## Calculated density, basal-plane Drude plasma energy and phonon-limited resistivity at 300 K for crystals of two elements

For 17 crystals of two elements, density, basal-plane Drude plasma energy and phonon-limited resistivity at 300 K were calculated with PBEsol in the unnamed plane-wave code. The table sums up what came out.

| crystal | density (g/cm³) | basal-plane Drude plasma energy (eV) | resistivity from phonons at 300 K (μΩ cm) |
|---|---|---|---|
| TaW (P4/mmm) | 18.306 | 7.4 | 9.16 |
| ZnPt (WC type) | 15.118 | 7.1 | 5.74 |
| ZrAu2 (I4/mmm) | 14.709 | 2.6 | 58.10 |
| IrRu5 (P-6m2) | 14.362 | 8.3 | 7.12 |
| WGe (WC type) | 13.646 | 3.0 | 13.09 |
| Ga3Pt2 (P-3m1) | 12.229 | 5.7 | 15.65 |
| Pd3Mo (I4/mmm) | 11.882 | 5.4 | 14.88 |
| V3W (P4/mmm) | 10.257 | 7.5 | 14.57 |
| NbMo2 (P-3m1) | 9.881 | 8.1 | 4.24 |
| InCu5 (R32) | 9.315 | 7.5 | 4.29 |
| AlRu (P3m1) | 7.518 | 4.5 | 32.75 |
| AgO (P4_2/mmc) | 7.199 | 3.0 | 77.66 |
| AlAg (R-3m) | 6.909 | 8.5 | 7.05 |
| NiS (NiAs type) | 5.915 | 4.0 | 40.80 |
| Al4Cu (I4/mmm) | 3.815 | 9.7 | 4.66 |
| Li3Ga2 (R-3m) | 3.634 | 5.9 | 11.59 |
| SrAl4 (I4/mmm) | 2.984 | 5.0 | 21.09 |

Sorting by phonon-limited resistivity at 300 K mostly sorts by basal-plane Drude plasma energy in reverse: crystals with a higher phonon-limited resistivity at 300 K generally show a lower basal-plane Drude plasma energy. SrAl4 goes against this: its phonon-limited resistivity at 300 K is higher than that of WGe (21.09 μΩ cm against 13.09 μΩ cm), yet its basal-plane Drude plasma energy is higher (5.0 eV against 3.0 eV). For basal-plane Drude plasma energy, the range runs from 2.6 eV for ZrAu2 up to 9.7 eV for Al4Cu.